Density, band gap and lattice parameter a of crystals of space group R3m that contain sulfur

The table below lists the density, band gap and lattice parameter a of 13 crystals of space group R3m that contain sulfur, calculated with PBE+D3 in SIESTA.

```
crystal,density (g/cm³),band gap (eV),a (Å)
ZnHg4S5,6.9,0.000,4.0991
Hg5TeSeS3,7.7,0.000,4.2992
Hg2SeS,7.7,0.000,4.2733
CdHgTeS,6.4,0.000,4.4160
ZnIn2S4,4.3,0.309,3.9184
Sb2TeSeS,5.7,0.478,4.1434
InS,4.5,0.659,3.9327
Cd2SeS,5.2,0.819,4.2386
GaInS2,4.2,0.883,3.7676
MgHgS2,4.9,0.932,4.1279
GaS,3.8,1.573,3.6274
ZnS,4.1,2.394,3.8289
Mg2SeS,2.7,2.777,4.1176
```

The density and the lattice parameter a tend to rise together: where the density is higher, the lattice parameter a is usually larger too. The trend does not hold for every pair. ZnHg4S5 has the higher density (6.9 g/cm³ against 5.2 g/cm³), yet its lattice parameter a is smaller than that of Cd2SeS (4.0991 Å against 4.2386 Å).

Reading down the lattice parameter a column, the largest value is that of CdHgTeS, 4.4160 Å, and the smallest value is that of GaS, 3.6274 Å. Split the table into the 5 crystals that contain mercury and the rest. The mean lattice parameter a is 4.2431 Å for the first group and 3.9468 Å for the second.